Using PBEsol as implemented in Quantum ESPRESSO, we computed the defect formation energy and gap between filled and empty levels of 9 tellurium vacancies. The table below summarizes these values.

| crystal | crystal structure | defect | defect formation energy (eV) | gap between filled and empty levels (eV) |
|---|---|---|---|---|
| SnBiSbTe4 | – | Te vacancy (next to 3 Sb and 3 Sn), sheet, cell of 27 atoms | 2.0 | 0.149 |
| Mg2CdHgTe4 | Cm | Te vacancy (next to 2 Cd and 2 Mg), cell of 31 atoms | 2.7 | 1.224 |
| BaTe2 | I4/mcm | Te vacancy, cell of 23 atoms | -1.1 | 0.302 |
| HfTiTe4 | – | Te vacancy (next to 2 Hf and 1 Ti), sheet, cell of 35 atoms | 2.2 | 0.000 |
| MoTe2 | – | Te vacancy, sheet, cell of 35 atoms | 2.4 | 0.850 |
| AgAuTe4 | P2/c | Te vacancy (4-fold site), cell of 23 atoms | 1.2 | 0.000 |
| ZnBe2Cd3Te6 | P1 | Te vacancy (site 4 of 6), cell of 35 atoms | 2.9 | 1.513 |
| ZnTe | P6_3mc | Te vacancy (site 2 of 2), cell of 31 atoms | 3.0 | 1.098 |
| MgCdHgTe3 | Imm2 | Te vacancy (next to 2 Cd and 2 Mg), cell of 29 atoms | 2.7 | 0.950 |

The 3 crystals that contain cadmium have a mean gap between filled and empty levels of 1.229 eV, while the others average 0.400 eV. There is a broad tendency for the gap between filled and empty levels to be larger in crystals whose defect formation energy is higher. The trend does not hold for the Te vacancy in HfTiTe4 and the Te vacancy in BaTe2. Although the defect formation energy of the Te vacancy in HfTiTe4, 2.2 eV, is higher than that of the Te vacancy in BaTe2, -1.1 eV, its gap between filled and empty levels is smaller, at 0.000 eV against 0.302 eV.

The defects studied carry no charge, and their energies are for atoms exchanged with the pure elements.